For this exercise we took 11 crystals that contain silicon and calculated their band gaps with LDA, using SIESTA. The results are in the table. The structures used here came from an earlier relaxation with HSE06. We did not calculate the mean atomic mass. It came straight from the formula of each crystal.

```
crystal       structure  mean atomic mass (u)  band gap (eV)
MgGa2SiAs4         Ama2                  61.4          0.000
Ag2HgSiTeSe3         Cm                 101.1          0.000
CdCu2SiTe4        I-42m                  97.2          0.348
MgGa2SiAs4          I-4                  61.4          0.426
Cu2SiS3              Cc                  41.9          1.519
SiC              P6_3mc                  20.0          2.189
SiGe5N8              Pm                  35.9          2.685
Si2Bi2O7          Fd-3m                  53.3          2.695
Si3N4              P31c                  20.0          4.503
SiO2             C222_1                  20.0          5.817
BaSiF6             R-3m                  34.9          7.299
```

When we sorted the crystals by mean atomic mass, the band gap mostly went the other way: where the mean atomic mass was higher, the band gap was usually smaller. The trend breaks for Si2Bi2O7 and SiC. Although the mean atomic mass of Si2Bi2O7 is higher (53.3 u, compared with 20.0 u for SiC), the band gap of Si2Bi2O7 is larger (2.695 eV, compared with 2.189 eV).

A calculation of this kind could not tell us whether all of these crystals can be made. Several of them exist only on paper.